Crystals of space group P-6m2 that contain gold: density and lattice parameter a

Calculated density and lattice parameter a of 6 crystals of space group P-6m2 that contain gold. Method AM05, program SIESTA 5.4.2.

| crystal | density (g/cm³) | a (Å) |
|---|---|---|
| Ag2AuSn | 11.6 | 3.06 |
| Ag2AuPd | 13.2 | 2.84 |
| InAg2Au | 11.9 | 3.01 |
| Au3Sn | 15.5 | 3.03 |
| GaAg2Au | 12.0 | 2.91 |
| NiAuSn2 | 10.5 | 4.10 |

NiAuSn2 has the largest lattice parameter a (4.10 Å), and Ag2AuPd has the smallest lattice parameter a (2.84 Å). Where density is higher, lattice parameter a is mostly smaller. Au3Sn and GaAg2Au go against this. Au3Sn has the higher density (15.5 g/cm³ against 12.0 g/cm³) but a larger lattice parameter a (3.03 Å against 2.91 Å).